**Crystals that contain hafnium and their formation energy and refractive index**

Below you'll find the formation energy and refractive index of 6 crystals that contain hafnium. Everything was calculated in the unnamed code at the r2SCAN level.

```
crystal  structure  formation energy (eV/atom)  long-wavelength refractive index
HfGe2N4      I-42d                       -0.59                               2.6
MgHfSe3        R-3                       -1.46                               2.8
HfSi3O8       Immm                       -2.92                               1.9
HfTi3O8       C222                       -3.42                               2.3
HfTiO4      P2_1/m                       -3.50                               1.8
ZrHfO4          Pc                       -3.76                               2.2
```

There's a general trend here: the higher the refractive index, the higher the formation energy, more or less. MgHfSe3 and HfGe2N4 don't follow the trend. The refractive index of MgHfSe3 is 2.8, that of HfGe2N4 2.6, yet MgHfSe3 has the lower formation energy: -1.46 eV/atom against -0.59 eV/atom. Of all the crystals listed, HfGe2N4 comes out with the highest formation energy, -0.59 eV/atom, while ZrHfO4 has the lowest, -3.76 eV/atom.